# Computed change in volume per atom and maximum gap near the Fermi level of point defects in crystals that contain silicon

We calculate the change in volume per atom and maximum gap near the Fermi level of 19 point defects in crystals that contain silicon with r2SCAN, using the unnamed code, and collect the results in the table below.

| crystal | crystal structure | defect | change in volume (%) | max. gap near the Fermi level (eV) |
|---|---|---|---|---|
| Si3Ge | P2/m | Al-doped, cell of 32 atoms | 0.8 | 0.54 |
| BeAg2SiS4 | I-4 | In-doped, cell of 40 atoms | 2.1 | 2.52 |
| SiC | R3m | 14.3% Sn | 7.5 | 1.04 |
| BaCuSi2P3 | P2_1/m | Na-doped, cell of 42 atoms | −1.3 | 0.72 |
| SiN2 | Pa-3 | Na-doped, cell of 48 atoms | 2.6 | 5.11 |
| ZrSiC2 | P3m1 | B-doped, cell of 48 atoms | 1.0 | 0.45 |
| SiGe4SnN8 | I-4 | Al-doped, cell of 28 atoms | 0.2 | 2.13 |
| SiB3 | Imma | Sn-doped, cell of 32 atoms | 2.5 | 1.25 |
| SiSn | R3m | Ge-doped, cell of 30 atoms | 0.4 | 0.62 |
| ZnSiN2 | I-42d | Al-doped, cell of 32 atoms | −0.1 | 3.61 |
| SiGeSn2O8 | Cmm2 | Sb-doped, cell of 48 atoms | 1.0 | 1.89 |
| SiGe2SnO8 | Cmm2 | 25% Ga | 1.2 | 2.88 |
| SiO2 | P3_221 | H-doped, cell of 27 atoms | 5.0 | 2.95 |
| Si7SnC8 | F-43m | Al-doped, cell of 32 atoms | 0.9 | 1.83 |
| Hf2SiSnO8 | I-4m2 | Sb-doped, cell of 48 atoms | 2.4 | 2.86 |
| Si2N2O | Cmc2_1 | 25% Ru | 6.6 | 1.06 |
| Si3SnO8 | Immm | In-doped, cell of 48 atoms | 0.7 | 4.58 |
| Si3Ge5Sn2 | C2 | Sb-doped, cell of 30 atoms | 2.8 | 0.62 |
| Li2SiO3 | Cmc2_1 | Cd-doped, cell of 36 atoms | 5.7 | 4.11 |

Comparing the change in volume per atom with the maximum gap near the Fermi level, we see no consistent pattern. SiC with 14.3% Sn gives the largest change in volume per atom, 7.5 %. At the other end, Na-doped BaCuSi2P3 gives −1.3 %.